Calculations with PBE in GPAW 26.7.0 gave the ionisation energy, band gap and electron affinity for 10 sheets that contain tellurium, which are tabulated below. All calculations used structures previously relaxed with rev-vdW-DF2.

```
crystal,form,ionisation energy (eV),band gap (eV),electron affinity (eV)
VTe2,single layer,5.02,0.242,4.77
GeBi2Te4,"parallel, Te over a deeper Te",4.63,0.696,3.94
Sb4Te3Se3,single layer,4.95,0.652,4.29
WMoTe4,2 layers,4.73,0.990,3.74
CdPTe3,single layer,4.96,0.734,4.23
GeSnSb4Te8,single layer,4.52,0.609,3.91
GaTe,3 layers,4.75,0.686,4.06
WTe2,3 layers,4.61,0.926,3.68
SnSb2Te4,"parallel, Te over a deeper Te",4.66,0.346,4.31
PbSb2Te4,single layer,5.12,0.829,4.29
```

Among these crystals, the ionisation energy was highest for PbSb2Te4, with 5.12 eV, and lowest for GeSnSb4Te8, with 4.52 eV. A higher ionisation energy was, as a rule, accompanied by a larger electron affinity. The tendency did not hold for CdPTe3 compared with SnSb2Te4: with a higher ionisation energy (4.96 eV against 4.66 eV), CdPTe3 had a smaller electron affinity, 4.23 eV against 4.31 eV.